Band gaps of crystals that contain tin

For 11 crystals that contain tin, band gaps were calculated with r2SCAN+rVV10 using VASP 6.6.1. The results are tabulated below. The crystal structures were relaxed beforehand with PBEsol. Unlike the other columns, the mean atomic mass comes from the formula alone.

```
crystal,structure,mean atomic mass (u),band gap (eV)
SiGe2SnO8,Pmmm,35,2.28
BaSrTiSnO6,I-4,49,3.58
Zr2HfSnO8,P-4m2,51,3.14
HfTiSn2O6,Fm-3m,56,2.12
BaSnO3,cubic perovskite,61,1.64
Si3Ge4Sn,P-43m,62,0.48
Ni2CuSn,Pmm2,75,0.00
Ag3Sn,Pmmn,111,0.00
GeSn3Te4,R3m,117,0.15
SnTe,rock salt,123,0.00
AuSn2,I4/mmm,145,0.00
```

The mean atomic mass and the band gap largely run against each other: a higher mean atomic mass usually comes with a smaller band gap. GeSn3Te4 departs from this. Its mean atomic mass is higher than that of Ni2CuSn (117 u against 75 u), yet its band gap is larger (0.15 eV against 0.00 eV). The 5 crystals that contain oxygen have a mean band gap of 2.55 eV, the others one of 0.10 eV.